For 13 phosphorus vacancies in crystals that contain phosphorus, I calculated the outward shift of the neighbours, maximum shift of a host atom and defect formation energy with MACE-MPA-0, using MACE. The values are collected below.

| crystal | crystal structure | defect | mean outward shift of neighbours (Å) | max. shift of a host atom (Å) | defect formation energy (eV) |
|---|---|---|---|---|---|
| AlGaIn2P4 | Cm | P vacancy (site 7 of 8), cell of 31 atoms | −0.293 | 0.57 | 1.8 |
| Al2PN | Cm | P vacancy, −2.25% biaxial strain in the (10-10) plane, cell of 31 atoms | −0.145 | 0.41 | 1.5 |
| Cd2PI | P3m1 | P vacancy, cell of 35 atoms | −0.302 | 2.68 | 0.1 |
| TaNb3P4 | Cm | P vacancy (site 1 of 4), cell of 23 atoms | 0.028 | 0.04 | 3.4 |
| Li3Be4AgP4 | I4mm | P vacancy (site 1 of 3), cell of 23 atoms | −0.126 | 2.06 | 1.4 |
| ZrRuP | P-62m | P vacancy (next to 6 Ru and 3 Zr), cell of 26 atoms | −0.031 | 0.44 | 2.7 |
| TiPN3 | Amm2 | P vacancy, cell of 29 atoms | 0.109 | 1.19 | 3.7 |
| BP | zinc blende | P vacancy, cell of 31 atoms | 0.256 | 0.26 | 2.8 |
| AlIn3P4 | P-43m | P vacancy, cell of 31 atoms | −0.236 | 0.43 | 2.2 |
| Al2GaAsP2 | Cm | P vacancy (site 2 of 4), cell of 23 atoms | −0.084 | 0.59 | 3.2 |
| RuP4 | P-1 | P vacancy (site 4 of 6), cell of 29 atoms | −0.076 | 0.26 | 2.1 |
| B6P5N | Cm | P vacancy (site 3 of 3), cell of 35 atoms | 0.300 | 0.36 | 3.2 |
| Al6GaBP8 | P-42m | P vacancy (next to 3 Al and 1 Ga), cell of 31 atoms | −0.286 | 0.38 | 3.0 |

The outward shift of the neighbours and the defect formation energy broadly rise together. Crystals with a larger outward shift of the neighbours mostly also have a higher defect formation energy. An exception is the P vacancy in RuP4: its outward shift of the neighbours (−0.076 Å) is larger than that of the P vacancy in Al6GaBP8 (−0.286 Å), yet its defect formation energy (2.1 eV) is lower than that of the P vacancy in Al6GaBP8 (3.0 eV). Likewise, the P vacancy in BP has a larger outward shift of the neighbours than the P vacancy in Al2GaAsP2 (0.256 Å compared with −0.084 Å), while the defect formation energy of the P vacancy in BP, 2.8 eV, is lower than the 3.2 eV found for the P vacancy in Al2GaAsP2.